Calculated birefringence, refractive index and mean nearest-neighbour distance for crystals that contain barium

I ran PBEsol calculations in VASP 6.6.1 for 11 crystals that contain barium, and the table gives the resulting birefringence, refractive index and mean nearest-neighbour distance. The mean atomic mass was not a result of the calculations but followed from the formula.

\begin{tabular}{lrrrr}
\hline
crystal & birefringence, extraordinary less ordinary index & long-wavelength refractive index & mean atomic mass (u) & mean nearest-neighbour distance (Å) \\
\hline
BaWO4 (I4\_1/a) & 0.0037 & 1.9 & 64 & 1.95 \\
Ba2LaSbO6 (Fm-3m) & 0.0000 & 2.1 & 63 & 2.24 \\
Ba3GeO5 (I4/mcm) & -0.0037 & 2.0 & 63 & 2.18 \\
BaSrZnWO6 (F-43m) & 0.0000 & 2.2 & 57 & 2.12 \\
Ba2SiGeN4 (I-4) & -0.1188 & 2.5 & 54 & 2.02 \\
BaTi2PbO6 (R3m) & -0.1268 & 2.6 & 54 & 2.03 \\
Ba3As2O8 (R-3m) & 0.0232 & 1.9 & 53 & 1.92 \\
BaSrTaAlO6 (F-43m) & 0.0000 & 2.1 & 53 & 2.11 \\
BaNaCeAsO6 (F-43m) & 0.0000 & 2.3 & 47 & 2.10 \\
Ba2SrZrTi2O9 (P-3m1) & -0.0045 & 2.4 & 46 & 2.14 \\
BaCaZrTiO6 (F-43m) & 0.0000 & 2.4 & 41 & 2.15 \\
\hline
\end{tabular}

In terms of mean nearest-neighbour distance, Ba2LaSbO6 was at the top with 2.24 Å and Ba3As2O8 at the bottom with 1.92 Å. I could not see any clear link between the mean nearest-neighbour distance and the birefringence in these results.